## Fermi velocities of crystals of space group P4/mmm

For 9 crystals of space group P4/mmm we calculated the Fermi velocities with WC in SIESTA, and the table collects those values. Unlike the other values, the mean atomic mass doesn't come from a calculation. The formula fixes it.

```
crystal  mean atomic mass (u)  mean Fermi velocity (×10⁵ m/s)
AuBi3                  205.98                           11.04
TiNbN2                  42.20                            7.92
TaRu                   141.01                            4.93
TiNiSi2                 40.68                            4.32
TiGa                    58.80                            4.21
NiRuGe2                 76.26                            4.04
CoSi                    43.51                            3.87
Ti2AlMo                 54.67                            3.54
Ti2CuMo                 63.81                            3.24
```

The Fermi velocity spans from 3.24 ×10⁵ m/s for Ti2CuMo up to 11.04 ×10⁵ m/s for AuBi3. For mean atomic mass and Fermi velocity, there's no clear pattern across the table.